All values in the table come from PBEsol calculations in VASP 6.6.1, and they cover the work function and maximum atomic spin moment of 9 films with (010) faces that contain boron.

```
crystal          crystal structure                    film  work function (eV)  max. spin moment of an atom (μB)
Fe3B10P2(010)                    –   8 Å, P at the surface                 5.2                              0.86
FeNiB2(010)                 P2_1/m                   9.0 Å                 5.1                              1.23
FeNi3B4(010)                  Amm2                   5.7 Å                 5.0                              1.57
FeCoB2(010)                 Pmc2_1                   3.9 Å                 4.8                              2.31
CrFeB2(010)                 Pmc2_1                   8.1 Å                 4.6                              1.51
CoNiB(010)                    Ima2                   7.4 Å                 4.4                              1.30
Fe2CoNi3B3(010)                  –  8 Å, Co at the surface                 4.3                              1.95
FeNiB(010)                    Ima2                  10.0 Å                 4.0                              2.59
MnFe2Ni3B3(010)                  –  8 Å, Mn at the surface                 3.9                              3.47
```

Crystals with a larger maximum atomic spin moment mostly have a smaller work function, though not in every case. Compare FeNi3B4(010) with CoNiB(010). The maximum atomic spin moment of FeNi3B4(010) is larger (1.57 μB against 1.30 μB), and still its work function of 5.0 eV is larger than that of CoNiB(010), which is 4.4 eV. MnFe2Ni3B3(010) has the largest maximum atomic spin moment in the table, at 3.47 μB, and Fe3B10P2(010) the smallest, at 0.86 μB.